We calculated the mean nearest-neighbour distance, elastic constant C44, Poisson's ratio and elastic constant C12 of 11 crystals that contain phosphorus with SevenNet-l3i5, using SevenNet. The results are collected in the table.

| crystal | mean nearest-neighbour distance (Å) | C44 (GPa) | Poisson's ratio | C12 (GPa) |
|---|---|---|---|---|
| ZrFeP (P-62m) | 2.4807 | 105.50 | 0.36 | 170.53 |
| Fe2SbP (P-6m2) | 2.4179 | 84.83 | 0.40 | 146.57 |
| Zr3P4 (I-43d) | 2.7212 | 45.22 | 0.37 | 123.26 |
| Ti4P2C (P-62m) | 2.2378 | 106.87 | 0.28 | 104.98 |
| MgZnSiGeP4 (I-4) | 2.3238 | 37.76 | 0.32 | 56.79 |
| Al3As2P (I-4m2) | 2.4303 | 45.87 | 0.30 | 35.31 |
| In2TlP3 (P3m1) | 2.5815 | 28.52 | 0.24 | 31.15 |
| AlGa3Sb3P (P3m1) | 2.5602 | 18.66 | 0.30 | 29.63 |
| In3SbP2 (I-4m2) | 2.6493 | 27.97 | 0.28 | 24.18 |
| CdSnP2 (P-4m2) | 2.5699 | 32.99 | 0.29 | 22.57 |
| Ti2PBr (P-6m2) | 2.5428 | 106.71 | 0.11 | 22.24 |

Of the crystals in the table, ZrFeP has the highest elastic constant C12 (170.53 GPa) and Ti2PBr the lowest (22.24 GPa). Crystals with a higher elastic constant C12 mostly have a higher Poisson's ratio as well. Compare Ti4P2C with AlGa3Sb3P. The elastic constant C12 of Ti4P2C is higher (104.98 GPa against 29.63 GPa), while its Poisson's ratio is lower (0.28 against 0.30), contrary to the tendency. We also find the tendency broken for In2TlP3 relative to CdSnP2. Even though the elastic constant C12 of In2TlP3 is higher (31.15 GPa, against 22.57 GPa for CdSnP2), the computed Poisson's ratio of In2TlP3, 0.24, is lower than the 0.29 obtained for CdSnP2. The elastic constant C12 hardly differs between CdSnP2 (22.57 GPa) and Ti2PBr (22.24 GPa), while the Poisson's ratio does: 0.29 for CdSnP2, 0.11 for Ti2PBr.